I have now computed static permittivity and refractive index for 10 crystals with the half-Heusler structure with PBE, running VASP, and the results are collected in the following table.

| crystal | static relative permittivity | long-wavelength refractive index |
|---|---|---|
| LiZnP | 16.2 | 3.160 |
| ZrCoAs | 27.4 | 4.290 |
| ZrCoSb | 27.9 | 4.317 |
| TaFeSb | 36.8 | 4.629 |
| KNaTe | 7.7 | 1.978 |
| NaLiS | 8.3 | 1.903 |
| ZrCoBi | 30.6 | 4.566 |
| ZrCoP | 26.9 | 4.208 |
| TiPtSn | 26.4 | 4.550 |
| KNaO | 9.7 | 1.812 |

Broadly, a crystal with a higher refractive index also has a higher static permittivity in these results. The trend fails for KNaTe and KNaO. KNaTe leads in refractive index, 1.978 to 1.812, and yet its static permittivity of 7.7 is lower than the 9.7 of KNaO. I split the table: the mean refractive index is 1.898 for the 3 crystals that contain sodium and 4.246 for the remaining ones.